**Transverse speed of sound and shear modulus of crystals of space group Cmmm: calculated values**

The table below lists the transverse speed of sound and shear modulus of 16 crystals of space group Cmmm, as they were calculated with EAM in LAMMPS 22 Jul 2025.

```
crystal      transverse speed of sound (km/s)  shear modulus (GPa)
Fe9Pd2Pt                                  2.1                 44.5
FeCo2Ni                                   2.6                 56.8
Fe2CoNi2Pt3                               1.8                 49.6
Fe2Ni9Pd                                  2.7                 68.3
NiAg3                                     2.0                 40.5
NiCu9Pt2                                  2.2                 57.5
Fe2CoPt                                   1.9                 43.9
FeCo5Pt6                                  2.0                 64.7
AgPd3                                     1.9                 43.2
TaW5                                      2.7                139.4
FeCo                                      2.9                 68.8
Fe2NiPt                                   2.0                 49.3
Co2PdPt                                   2.2                 66.4
Fe2CoPd                                   2.3                 50.1
Fe2CoNi                                   2.4                 46.4
TiPt2                                     1.7                 42.7
```

Where the shear modulus was higher, the transverse speed of sound was mostly higher too. One exception was FeCo5Pt6: its shear modulus was higher than that of Fe2CoNi (64.7 GPa against 46.4 GPa), yet its transverse speed of sound, 2.0 km/s, was lower than the 2.4 km/s of Fe2CoNi. The series Fe2CoNi 46.4 GPa, Fe2CoPd 50.1 GPa, Fe2CoPt 43.9 GPa, in which one element moved down its group, showed no steady trend in the shear modulus. The values of the shear modulus spanned the range between NiAg3, with 40.5 GPa, and TaW5, with 139.4 GPa. The shear modulus of Fe2CoNi2Pt3, 49.6 GPa, lay close to that of Fe2CoPd, 50.1 GPa. Their transverse speed of sound, on the other hand, was clearly different: 1.8 km/s against 2.3 km/s.